The following values of the band gap, effective electron mass and effective hole mass refer to 9 crystals that contain arsenic and were obtained from PBEsol calculations performed with VASP.

| crystal | structure | band gap (eV) | electron mass (mₑ) | hole mass (mₑ) |
|---|---|---|---|---|
| Ir2SbAsS2 | P2_1 | 1.13 | 0.581 | 0.47 |
| Cd2Si2AsP3 | C2 | 1.17 | 0.335 | 0.22 |
| Al2AsP | Ima2 | 1.13 | 0.295 | 0.29 |
| B3AsN2 | I-4m2 | 0.58 | 0.267 | 0.40 |
| Mg6SbAs3 | Cm | 0.59 | 0.235 | 0.15 |
| Sc2AlGa4InAs8 | Pm | 0.48 | 0.068 | 0.20 |
| AlGa6InAs4P4 | P1 | 0.97 | 0.068 | 0.14 |
| Ga8As5P3 | R3m | 0.76 | 0.061 | 0.14 |
| Ga4InAs3P2 | R3m | 0.54 | 0.043 | 0.10 |

Among the crystals listed, Ir2SbAsS2 has the largest effective electron mass, at 0.581 mₑ, and Ga4InAs3P2 the smallest, at 0.043 mₑ. Crystals with a larger effective electron mass tend, on the whole, to have a larger effective hole mass as well. Cd2Si2AsP3 and B3AsN2 illustrate that the relation is not strict: Cd2Si2AsP3 has the larger effective electron mass of the two (0.335 mₑ against 0.267 mₑ), yet the smaller effective hole mass (0.22 mₑ against 0.40 mₑ). For the subset of 4 crystals that contain gallium, the average effective electron mass amounts to 0.060 mₑ, whereas the other crystals give an average of 0.343 mₑ.